Films that contain caesium: work function and surface energy

Below are work function and surface energy of 10 films that contain caesium. The values come from PBEsol calculations run in VASP.

\begin{tabular}{lrrrr}
\hline
crystal & crystal structure & film & work function (eV) & surface energy (J/m²) \\
\hline
CsMn2P2(101) & I4/mmm & 3.6 Å & 3.923 & 1.01 \\
CsZr2As2(100) & I4/mmm & 6.8 Å & 3.398 & 0.97 \\
CsRbPt3S4(110) & Fmm2 & 11.0 Å & 4.076 & 0.89 \\
CsFe2SiAs(100) & I4mm & 5.5 Å & 2.715 & 0.86 \\
Cs2LiVS4(100) & Fddd & 4.4 Å & 3.737 & 0.86 \\
CsCoCuS2(100) & I-4m2 & 3.8 Å & 4.033 & 0.38 \\
CsNdTe2(11-20) & R-3m & 4.6 Å & 4.387 & 0.35 \\
CsO2(001) & I4/mmm & 17.9 Å & 4.174 & 0.11 \\
CsK3(110) & P4/mmm & 11.3 Å & 2.286 & 0.10 \\
CsRb(010) & P2\_1/m & 21.0 Å & 2.203 & 0.08 \\
\hline
\end{tabular}

At the top of the surface energy range is CsMn2P2(101) with 1.01 J/m². At the bottom is CsRb(010) with 0.08 J/m². The table gives no clear connection between work function and surface energy.